We calculated the lattice parameter c and Poisson's ratio of 9 crystals of space group Cc that contain tellurium with PET-OMAD-S in UPET, and the table summarizes the results.

```
crystal	c (Å)	Poisson's ratio
GaCuTeSe	7.026	0.318
Ga2TeSeS	7.126	0.185
CdAg2SnTe3S	8.825	0.360
Zn4Te3S	8.003	0.300
Zn3CdHgTe5	7.661	0.320
MgAg2SnTe3S	8.787	0.346
AlGaTeS2	7.058	0.215
Ag2HgSnTe3S	8.827	0.369
ZnBeCdTe3	7.422	0.301
```

Of all the crystals listed, Ag2HgSnTe3S has the largest lattice parameter c, at 8.827 Å. The smallest value belongs to GaCuTeSe, at 7.026 Å. The Poisson's ratio and the lattice parameter c tend to go together in this table: a higher Poisson's ratio usually comes with a larger lattice parameter c. Compare GaCuTeSe with Ga2TeSeS. Although GaCuTeSe has the higher Poisson's ratio (0.318 versus 0.185), its lattice parameter c of 7.026 Å is smaller than the 7.126 Å of Ga2TeSeS. The 3 crystals that contain tin have a mean lattice parameter c of 8.813 Å, compared with 7.383 Å for the others.